Calculated volume per atom and shear modulus of crystals of space group P1

Each of the 6 crystals of space group P1 in the table has its volume per atom and shear modulus from a calculation with HSE06, run in the unnamed plane-wave code.

```
crystal,volume per atom (Å³),shear modulus (GPa)
Ga2CuAgTe3Se,27.8,23
Ga2CuAgTeSe3,25.0,24
Zn3Be3Te4Se2,23.7,33
ZnGa2CdCu2S6,20.1,32
Ti3GeN4O2,15.8,36
TiGe3N4O2,14.6,54
```

The largest volume per atom belongs to Ga2CuAgTe3Se (27.8 Å³), the smallest volume per atom to TiGe3N4O2 (14.6 Å³). The volume per atom and the shear modulus tend to move in opposite directions: a larger volume per atom usually comes with a lower shear modulus. Compare Zn3Be3Te4Se2 with ZnGa2CdCu2S6: a larger volume per atom for Zn3Be3Te4Se2 (23.7 Å³ against 20.1 Å³) comes with a higher shear modulus (33 GPa against 32 GPa). Among the 3 crystals that contain selenium, the mean volume per atom is 25.5 Å³. The other crystals give a mean of 16.8 Å³.